Crystals of 5 elements: band gaps

Here we give the band gaps of 10 crystals of 5 elements. The values come from LDA (VWN) calculations in FLEUR. The structures used here come from an earlier relaxation with r2SCAN. The mean atomic mass needs no calculation. The formula fixes it.

```
crystal,band gap (eV),mean atomic mass (u)
Sn2Pb2TeSe2S (P4/mmm),0.000,121.2
TiNbAl2Co2Pt2 (Pmmm),0.000,87.8
Sr2Ti2Sb2OF2 (I4/mmm),0.000,63.2
CoNi2PdSi2Ge2 (Pmm2),0.000,60.5
TaNb2AlCN3 (Pmm2),0.000,56.0
NaLaHfSnO6 (I-4),3.959,55.5
LaLuYScO6 (R3),3.810,54.4
Mg2ZnCdSeS3 (Cm),1.831,50.2
ZnCu2SiSeS3 (Cm),0.926,49.5
Sc6AlGa2InN10 (Amm2),0.285,34.6
```

Split the table in two. The 3 crystals that contain oxygen have a mean band gap of 2.590 eV. The remaining ones average 0.435 eV. The table shows a trend. When the band gap is larger, the mean atomic mass is mostly lower. Among the departures from this tendency is NaLaHfSnO6. Its band gap of 3.959 eV exceeds the 0.285 eV of Sc6AlGa2InN10, whereas its mean atomic mass (55.5 u) is higher than the 34.6 u found for Sc6AlGa2InN10.